### Table: densities of states near the Fermi level of crystals that contain silicon

Here are densities of states near the Fermi level for 9 crystals that contain silicon. None of these are measured. They were calculated with LDA in Quantum ESPRESSO 7.5. The crystal structures were relaxed beforehand with PBEsol. Note on the mass column: it is taken from the formula, not from the calculations.

| crystal | structure | mean atomic mass (u) | DOS within 0.2 eV of the Fermi level (states/eV per atom) |
|---|---|---|---|
| Mn3Si | Pm-3n | 48 | 1.485 |
| NiPd3Ir2Si3 | Pm | 94 | 0.503 |
| TiSi | I-4m2 | 38 | 0.405 |
| ZrTi2NbSi4 | Pmm2 | 49 | 0.555 |
| TiWSi | P-62m | 87 | 0.883 |
| CoPt2Si6 | I4/mmm | 69 | 0.168 |
| SnGeSiC | Pmm2 | 58 | 0.269 |
| Ni2PdPtSi4 | Pm | 66 | 0.257 |
| Ni3PdSi4 | Pm | 49 | 0.285 |

The highest density of states near the Fermi level in the table belongs to Mn3Si. The lowest belongs to CoPt2Si6. Knowing the mean atomic mass of a crystal here does not help to guess its density of states near the Fermi level. Calculations of this kind leave one question open: can all these crystals be made? Some exist only on paper.